### Results for crystals of space group Cm: density, mean nearest-neighbour distance and density of states near the Fermi level

The table lists density, mean nearest-neighbour distance and density of states near the Fermi level for 14 crystals of space group Cm, calculated with PBE+D3(BJ) in GPAW. The mean atomic mass is not a result of the calculations, but follows directly from the chemical formula.

| crystal | density (g/cm³) | mean nearest-neighbour distance (Å) | mean atomic mass (u) | DOS within 0.2 eV of the Fermi level (states/eV per atom) |
|---|---|---|---|---|
| Ta2AsPS6 | 5.5 | 2.24 | 66.02 | 0.510 |
| TaNbPdS6 | 5.7 | 2.40 | 63.63 | 0.154 |
| NbWMoS6 | 6.0 | 2.41 | 62.78 | 0.336 |
| TaMoS4 | 6.3 | 2.42 | 67.52 | 0.449 |
| TaWS4 | 7.6 | 2.42 | 82.17 | 0.412 |
| MoSnS4 | 4.9 | 2.44 | 57.15 | 0.338 |
| Ti2Se3S | 5.1 | 2.47 | 60.78 | 0.257 |
| NbSn2Se2S4 | 5.0 | 2.53 | 68.50 | 0.233 |
| TaBiSe2S2 | 7.1 | 2.55 | 102.00 | 0.267 |
| ReWSnSe6 | 8.3 | 2.58 | 106.95 | 0.341 |
| ZrHfTaSe6 | 7.4 | 2.63 | 102.72 | 0.321 |
| HfSnTeSe3 | 6.9 | 2.72 | 110.29 | 0.282 |
| NbWTe4 | 8.9 | 2.73 | 131.19 | 0.516 |
| In2Sb2Te5Se | 6.7 | 2.88 | 119.01 | 0.255 |

Crystals with a larger mean nearest-neighbour distance tend to have a higher mean atomic mass as well, though not in every case. A departure from this pattern is seen for MoSnS4 and Ta2AsPS6. Their mean nearest-neighbour distances are 2.44 Å and 2.24 Å, so MoSnS4 has the larger mean nearest-neighbour distance, but the mean atomic masses are 57.15 u and 66.02 u, so the mean atomic mass of MoSnS4 is lower. The largest mean nearest-neighbour distance in the table belongs to In2Sb2Te5Se (2.88 Å), the smallest to Ta2AsPS6 (2.24 Å). For NbSn2Se2S4 and TaBiSe2S2, the mean nearest-neighbour distance is nearly equal (2.53 Å against 2.55 Å), whereas the mean atomic mass differs markedly (68.50 u against 102.00 u).